## Computed effective electron mass and band gap for crystals that contain zirconium

The values in the table below are the effective electron mass and band gap of 6 crystals that contain zirconium, calculated with PW91 using GPAW 26.7.0. For the structures, I took the ones previously relaxed with PBE. I included the mean atomic mass, though it comes from the formula alone and not from the calculations.

| crystal | structure | electron mass (mₑ) | band gap (eV) | mean atomic mass (u) |
|---|---|---|---|---|
| ZrHfSiGeO8 | I-4 | 1.63 | 3.895 | 41.54 |
| Zr2TiSiO8 | I-4m2 | 1.62 | 3.514 | 32.20 |
| ZrTiSn2O6 | R3m | 1.43 | 2.145 | 47.25 |
| ZrGeO3 | Amm2 | 0.60 | 2.533 | 42.37 |
| ZrTiSn2O6 | P4mm | 0.35 | 1.628 | 47.25 |
| ZrSnPb2O6 | Fm-3m | 0.29 | 2.467 | 72.03 |

No crystal in the table has an effective electron mass above that of ZrHfSiGeO8, which is 1.63 mₑ, or below that of ZrSnPb2O6, which is 0.29 mₑ. The effective electron mass tends to move opposite to the mean atomic mass, in the sense that crystals whose mean atomic mass is higher mostly have a smaller effective electron mass. An example that does not follow the pattern is ZrHfSiGeO8, whose mean atomic mass of 41.54 u exceeds the 32.20 u of Zr2TiSiO8, while the effective electron mass of ZrHfSiGeO8 (1.63 mₑ) is larger than that of Zr2TiSiO8 (1.62 mₑ).